**Computed maximum atomic spin moment and density of states near the Fermi level for point defects in crystals that contain tin**

Calculated with PBEsol in VASP, the maximum atomic spin moment and density of states near the Fermi level of 10 point defects in crystals that contain tin are collected in the table below.

| crystal | crystal structure | defect | max. spin moment of an atom (μB) | DOS within 0.4 eV of the Fermi level (states/eV per atom) |
|---|---|---|---|---|
| Si2Ge3Sn | P3m1 | V-doped, cell of 24 atoms | 1.229 | 0.2 |
| MoSn3O8 | Cmmm | 3.12% P | 1.097 | 0.2 |
| AuSn | NiAs type | Ti-doped, cell of 32 atoms | 0.657 | 0.4 |
| Mn2Pt2SnSb | R3m | 25% Cr | 3.677 | 0.5 |
| HfCo2Sn | Heusler | Fe-doped, cell of 32 atoms | 1.175 | 0.5 |
| TiCo2Sn | Heusler | In-doped, cell of 32 atoms | 0.974 | 0.6 |
| Co3Sn2S2 | R-3m | Bi-doped, cell of 28 atoms | 0.309 | 0.6 |
| TiFe2Sn | Heusler | Sn vacancy, cell of 31 atoms | 0.469 | 0.9 |
| Co2AuSn | Pmmm | 12.5% In, +1% biaxial strain in the (100) plane | 0.560 | 1.1 |
| Ni3Sn | Cu3Au type | Sn vacancy, cell of 31 atoms | 0.179 | 1.1 |

Among these crystals, Mn2Pt2SnSb with 25% Cr has the largest maximum atomic spin moment, at 3.677 μB, while the Sn vacancy in Ni3Sn has the smallest, at 0.179 μB. The density of states near the Fermi level and the maximum atomic spin moment tend to move in opposite directions: crystals with a higher density of states near the Fermi level mostly show a smaller maximum atomic spin moment. With a density of states near the Fermi level of 0.5 states/eV per atom, Mn2Pt2SnSb with 25% Cr exceeds MoSn3O8 with 3.12% P (0.2 states/eV per atom) in this respect, yet the maximum atomic spin moment of Mn2Pt2SnSb with 25% Cr, 3.677 μB, is larger than that of MoSn3O8 with 3.12% P, 1.097 μB.